## Table of gap between filled and empty levels and change in volume per atom for barium-doped crystals that contain strontium

I calculated gap between filled and empty levels and change in volume per atom for 6 barium-doped crystals that contain strontium with PBEsol, using GPAW. The results are collected in the table below.

```
crystal   crystal structure                      defect  gap between filled and empty levels (eV)  change in volume (%)
SrB4S7               Pmn2_1  Ba-doped, cell of 48 atoms                                      2.60                 0.927
Sr3CaSe4              Pm-3m  Ba-doped, cell of 32 atoms                                      2.00                 1.345
SrTiO3     cubic perovskite  Ba-doped, cell of 40 atoms                                      1.84                 0.826
Sr                      fcc  Ba-doped, cell of 27 atoms                                      0.00                 0.213
SrSi2                P4_132  Ba-doped, cell of 48 atoms                                      0.00                 0.552
SrB6                  Pm-3m  Ba-doped, cell of 56 atoms                                      0.00                 0.693
```

In most cases I see a larger gap between filled and empty levels go along with a larger change in volume per atom. This does not hold for Ba-doped Sr3CaSe4 and Ba-doped SrB4S7. Although Ba-doped Sr3CaSe4 has the larger change in volume per atom (1.345 % against 0.927 %), its gap between filled and empty levels of 2.00 eV is smaller than that of Ba-doped SrB4S7, 2.60 eV.